**Distance to the site's neighbours and density of states near the Fermi level across sodium-doped crystals**

We calculate the distance to the site's neighbours and density of states near the Fermi level of 8 sodium-doped crystals with PBEsol, using Quantum ESPRESSO 7.5, and collect the results in the table below.

```
crystal   crystal structure                      defect  mean distance to neighbours (Å)  DOS within 0.4 eV of the Fermi level (states/eV per atom)
Zr                      hcp  Na-doped, cell of 36 atoms                            3.193                                                        1.1
KNi2Se2              I4/mmm  Na-doped, cell of 25 atoms                            3.566                                                        1.0
CaLi2           cubic Laves  Na-doped, cell of 24 atoms                            3.628                                                        0.7
LaCu2                P6/mmm  Na-doped, cell of 36 atoms                            3.082                                                        0.6
TiN               rock salt  Na-doped, cell of 54 atoms                            2.193                                                        0.4
TaC               rock salt  Na-doped, cell of 54 atoms                            2.286                                                        0.3
HfNb2CN2              P-3m1  Na-doped, cell of 24 atoms                            2.293                                                        0.3
ZrHfN2                P-6m2  Na-doped, cell of 36 atoms                            2.353                                                        0.3
```

The distance to the site's neighbours mostly increases along with the density of states near the Fermi level: a higher density of states near the Fermi level usually comes with a larger distance to the site's neighbours. Na-doped Zr departs from this trend: its density of states near the Fermi level is higher than that of Na-doped CaLi2 (1.1 states/eV per atom against 0.7 states/eV per atom), yet its distance to the site's neighbours is smaller (3.193 Å against 3.628 Å). The largest distance to the site's neighbours belongs to Na-doped CaLi2, with 3.628 Å. At the other end, the distance to the site's neighbours of Na-doped TiN is smallest, with 2.193 Å. The mean distance to the site's neighbours is 2.280 Å among the 3 crystals that contain nitrogen and 3.151 Å among the others.